## Bulk moduli of crystals of three elements

With HSE06 in the unnamed plane-wave code, the bulk moduli were calculated for 10 crystals of three elements. The table collects the results. The column for mean atomic mass comes straight from the formula of each crystal, not from the calculations.

| crystal | bulk modulus (GPa) | mean atomic mass (u) |
|---|---|---|
| BaZrO3 | 165 | 55.3 |
| BaSnO3 | 160 | 60.8 |
| RbZnF3 | 75 | 41.6 |
| TlCdF3 | 62 | 74.8 |
| CsCaF3 | 50 | 46.0 |
| CsPbF3 | 42 | 79.4 |
| CsSrF3 | 42 | 55.5 |
| TlMnCl3 | 36 | 73.1 |
| CsPbBr3 | 20 | 116.0 |
| CsPbI3 | 16 | 144.2 |

- At the top end of the bulk modulus range stands BaZrO3 with 165 GPa. The bottom end is CsPbI3 with 16 GPa.
- Across the table, a lower bulk modulus is mostly found in crystals whose mean atomic mass is higher.
- Not every pair follows this. BaSnO3 has a higher mean atomic mass than CsCaF3, 60.8 u against 46.0 u, yet its bulk modulus is higher: 160 GPa against 50 GPa.
- A mean bulk modulus of 34 GPa is found for the 5 crystals that contain caesium, and one of 100 GPa for all others.
- BaZrO3 and CsSrF3 have nearly the same mean atomic mass (55.3 u and 55.5 u) but clearly different bulk modulus: 165 GPa against 42 GPa.